**Comparing crystals of space group R3m that contain phosphorus by density and elastic constant C13**

Using GPAW and PBE, we calculated the density and elastic constant C13 for 6 crystals of space group R3m that contain phosphorus, and the table shows the results. The average atomic mass comes from the chemical formula rather than from the calculations.

```json
[
  {"crystal": "In2AsP", "mean atomic mass (u)": 83.9, "density (g/cm³)": 5.0, "C13 (GPa)": 29.5},
  {"crystal": "Ga2AsP", "mean atomic mass (u)": 61.3, "density (g/cm³)": 4.5, "C13 (GPa)": 33.0},
  {"crystal": "B2PN", "mean atomic mass (u)": 16.7, "density (g/cm³)": 3.1, "C13 (GPa)": 73.2},
  {"crystal": "Al2AsP", "mean atomic mass (u)": 40.0, "density (g/cm³)": 3.0, "C13 (GPa)": 37.5},
  {"crystal": "Al2PN", "mean atomic mass (u)": 24.7, "density (g/cm³)": 2.7, "C13 (GPa)": 59.9},
  {"crystal": "K4BeAsP", "mean atomic mass (u)": 38.8, "density (g/cm³)": 1.9, "C13 (GPa)": 6.8}
]
```

There is a clear tendency here for a higher elastic constant C13 to come with a lower mean atomic mass. Ga2AsP and K4BeAsP go against this trend. Ga2AsP has the higher elastic constant C13 (33.0 GPa against 6.8 GPa), yet its mean atomic mass is higher, at 61.3 u against 38.8 u.